**Crystals that contain palladium compared by density and mean nearest-neighbour distance**

Using GPAW 26.7.0 and the rSCAN method, we computed the density and mean nearest-neighbour distance for 12 crystals that contain palladium, and the table gathers them in one place. One column is different in kind: the mean atomic mass is simply worked out from the formula of each crystal.

```
crystal	structure	density (g/cm³)	mean atomic mass (u)	mean nearest-neighbour distance (Å)
LiPd2Pb	Heusler	10.6	107	2.789
InPd	CsCl type	10.5	111	2.830
In2Pd	antifluorite	8.6	112	2.767
Na2PdC2	P-3m1	3.3	35	1.947
Al2Pd	antifluorite	5.2	53	2.556
HfPdGe	half-Heusler	10.5	119	2.639
LiPd2Ge	Heusler	8.9	73	2.611
ScPdSb	half-Heusler	7.1	91	2.746
TiPdGe	half-Heusler	7.3	76	2.560
PdSn2	fluorite	8.4	115	2.807
CoPdGe2	Pmn2_1	8.9	78	2.384
Ti2ZnPd	P4/mmm	7.2	67	2.715
```

The highest density belongs to LiPd2Pb (10.6 g/cm³), while Na2PdC2 has the lowest (3.3 g/cm³). The density and the mean atomic mass are broadly linked, in that crystals with a higher density mostly show a higher mean atomic mass. One exception is LiPd2Pb. Its density of 10.6 g/cm³ is higher than the 8.4 g/cm³ of PdSn2, but its mean atomic mass, at 107 u, is lower than that of PdSn2, at 115 u. Of the two, PdSn2 is the less dense even though its atoms are heavier. The explanation lies entirely in the space they occupy: 22.70 Å³ per atom in PdSn2, against 16.70 Å³ in LiPd2Pb.